**Minimum optical phonon frequency, bulk modulus, Young's modulus and mean nearest-neighbour distance of crystals that contain cadmium from calculation**

Calculations with PET-OMAD-S in UPET supply the minimum optical phonon frequency, bulk modulus, Young's modulus and mean nearest-neighbour distance of 9 crystals that contain cadmium, and the table collects the results.

```
crystal             min. optical phonon at Γ (cm⁻¹)  bulk modulus (GPa)  Young's modulus (GPa)  mean nearest-neighbour distance (Å)
Sr2AlCdHg4 (R-3m)                             24.34                42.8                  19.38                                3.128
Cd2Pb3Te5 (C2/m)                              32.09                44.5                  48.93                                3.063
Cd7HgTe2Se6 (Amm2)                            23.07                47.8                  38.70                                2.657
Zn3Cd3Te5S (Cm)                               28.12                46.3                  47.44                                2.594
CdHg2S3 (Cm)                                  22.82                59.3                  41.42                                2.532
Zr4AlCdC2 (P-6m2)                             51.97               103.4                 145.45                                2.480
ZnCd2S3 (P3m1)                                37.78                63.6                  56.44                                2.420
Sc2Cd2P2C (P-6m2)                             70.02                92.4                 106.48                                2.384
Zn7CdTe2S6 (P3m1)                             23.56                63.9                  69.79                                2.366
```

The minimum optical phonon frequency ranges from 22.82 cm⁻¹ for CdHg2S3 up to 70.02 cm⁻¹ for Sc2Cd2P2C, so these two crystals mark the lowest and the highest minimum optical phonon frequency in the table. The table suggests that the Young's modulus follows the minimum optical phonon frequency in the same direction, so that a higher minimum optical phonon frequency generally goes along with a higher Young's modulus. Sr2AlCdHg4 and CdHg2S3 run against this tendency. Sr2AlCdHg4 has the higher minimum optical phonon frequency (24.34 cm⁻¹ against 22.82 cm⁻¹), while its Young's modulus of 19.38 GPa is lower than the 41.42 GPa of CdHg2S3. A further exception is Cd2Pb3Te5: its minimum optical phonon frequency of 32.09 cm⁻¹ is higher than the 23.56 cm⁻¹ of Zn7CdTe2S6, yet its Young's modulus, 48.93 GPa, is lower than that of Zn7CdTe2S6, 69.79 GPa. If we separate out the 3 crystals that contain mercury, their mean minimum optical phonon frequency is 23.41 cm⁻¹, while the others average 40.59 cm⁻¹.